Minimum optical phonon frequency, elastic constant C33, volume per atom and elastic constant C13 across crystals that contain zinc

Calculations with MACE-MPA-0 in MACE gave the minimum optical phonon frequency, elastic constant C33, volume per atom and elastic constant C13 listed here. The table holds 14 crystals that contain zinc.

```
crystal              min. optical phonon at Γ (cm⁻¹)  C33 (GPa)  volume per atom (Å³)  C13 (GPa)
Zn2CuO3 (P6_3mc)                                  35      176.5                 12.22         95
Zn2SnS3 (P3m1)                                    22      100.9                 23.66         24
Zn4SiSnO8 (I-4)                                   80      142.9                 12.89         96
ZnCo4Ge3 (R3)                                    115      258.8                 12.43        104
LiZn7 (P-6m2)                                     32       78.5                 14.70         48
ZnCdGePbO6 (R3)                                   93      164.1                 12.32         82
ZrZn4As2P2 (P4/mmm)                               27      141.4                 20.25         56
Zn2Cd4Se5S (P3m1)                                 22       88.5                 27.33         30
Zn6TeS5 (P3m1)                                    31      120.9                 21.61         36
Mn6ZnAlC2 (P4/mmm)                               120      278.8                 11.44         97
ZnSnCl6 (R-3)                                     51       58.2                 25.20         15
Mg2Zn3Se4S (R3m)                                  32       96.8                 24.37         32
MgZn4O5 (R3m)                                     59      214.8                 12.38         82
Zn8Se3S5 (P3m1)                                   28      122.6                 21.52         36
```

For the 5 crystals that contain sulfur, the mean minimum optical phonon frequency comes to 27 cm⁻¹. For all other crystals, it comes to 68 cm⁻¹. Minimum optical phonon frequency and elastic constant C13 tend to go together. Where the minimum optical phonon frequency is higher, the elastic constant C13 is usually higher too. The tendency does not hold for ZnSnCl6 and ZrZn4As2P2. The minimum optical phonon frequency is 51 cm⁻¹ for ZnSnCl6 and 27 cm⁻¹ for ZrZn4As2P2. The elastic constant C13 is 15 GPa for ZnSnCl6 and 56 GPa for ZrZn4As2P2, so lower for ZnSnCl6.